### Crystals of the Cu3Au type: Fermi velocity, maximum atomic spin moment and density of states near the Fermi level

Calculated values of Fermi velocity, maximum atomic spin moment and density of states near the Fermi level are given for 8 crystals of the Cu3Au type. The calculations used SCAN in VASP. Mean atomic masses are given for reference and follow from the formulae.

| crystal | mean Fermi velocity (×10⁵ m/s) | max. spin moment of an atom (μB) | DOS within 0.2 eV of the Fermi level (states/eV per atom) | mean atomic mass (u) |
|---|---|---|---|---|
| Ni3Pt | 2.7 | 0.87 | 1.18 | 92.8 |
| VPd3 | 2.5 | 1.62 | 1.16 | 92.6 |
| VPt3 | 3.5 | 1.65 | 0.81 | 159.0 |
| Mn3Ge | 1.6 | 2.34 | 0.85 | 59.4 |
| Fe3Ge | 5.0 | 2.63 | 0.43 | 60.0 |
| FeNi3 | 4.0 | 3.16 | 0.57 | 58.0 |
| FePd3 | 3.8 | 3.50 | 0.59 | 93.8 |
| FePt3 | 4.2 | 3.54 | 0.81 | 160.3 |

Of all the entries, FePt3 has the largest maximum atomic spin moment, at 3.54 μB. The smallest maximum atomic spin moment, 0.87 μB, is found for Ni3Pt. The density of states near the Fermi level and the maximum atomic spin moment broadly run in opposite directions: crystals with a higher density of states near the Fermi level generally have a smaller maximum atomic spin moment. FePt3 and Fe3Ge run against this: FePt3 has the higher density of states near the Fermi level (0.81 states/eV per atom against 0.43 states/eV per atom), yet its maximum atomic spin moment is larger, 3.54 μB against 2.63 μB. Averaged over the 4 crystals that contain iron, the maximum atomic spin moment is 3.21 μB. The remaining crystals average 1.62 μB. Down one group of the periodic table, the maximum atomic spin moment increases step by step: FeNi3 3.16 μB, FePd3 3.50 μB, FePt3 3.54 μB.